For 14 crystals of space group R3m, we calculated the c-axis lattice thermal conductivity at 300 K and formation energy using PET-OMAD-S as implemented in UPET, and the results are collected here. The mean atomic mass is not a calculated result but follows directly from the formula.

| crystal | c-axis lattice thermal conductivity at 300 K (W/(m K)) | mean atomic mass (u) | formation energy (eV/atom) |
|---|---|---|---|
| Ge11Sn3 | 8.5 | 82.5 | 0.04 |
| InN | 61.6 | 64.4 | -0.01 |
| Ga2In5Sb7 | 7.0 | 111.8 | -0.07 |
| Ga2In5N7 | 33.8 | 58.0 | -0.12 |
| Ga2In5As7 | 10.2 | 88.4 | -0.21 |
| Ga2In5P7 | 23.3 | 66.5 | -0.23 |
| AlIn4N5 | 34.1 | 55.6 | -0.23 |
| Ga3In2P5 | 18.7 | 59.4 | -0.29 |
| Ga3In2N5 | 28.1 | 50.9 | -0.30 |
| AlGa2In2P5 | 19.0 | 55.1 | -0.32 |
| Cd5Te2Se3 | 3.3 | 105.4 | -0.47 |
| Zn5Te2Se3 | 7.9 | 81.9 | -0.54 |
| GaN | 122.1 | 41.9 | -0.61 |
| Zn5Se4S | 12.0 | 67.5 | -0.70 |

As a general tendency, the mean atomic mass is lower in crystals whose c-axis lattice thermal conductivity at 300 K is higher. For InN and AlGa2In2P5 the pattern is reversed: InN leads in c-axis lattice thermal conductivity at 300 K (61.6 W/(m K) against 19.0 W/(m K)), yet its mean atomic mass is higher (64.4 u against 55.1 u). We see the same departure for Ga2In5As7 compared with Zn5Te2Se3. The c-axis lattice thermal conductivity at 300 K is higher for Ga2In5As7 (10.2 W/(m K) against 7.9 W/(m K)), yet the mean atomic mass is higher for Ga2In5As7 (88.4 u against 81.9 u). The c-axis lattice thermal conductivity at 300 K is highest for GaN (122.1 W/(m K)) and lowest for Cd5Te2Se3 (3.3 W/(m K)). On average, the c-axis lattice thermal conductivity at 300 K is 55.9 W/(m K) for the 5 crystals that contain nitrogen and 12.2 W/(m K) for the others.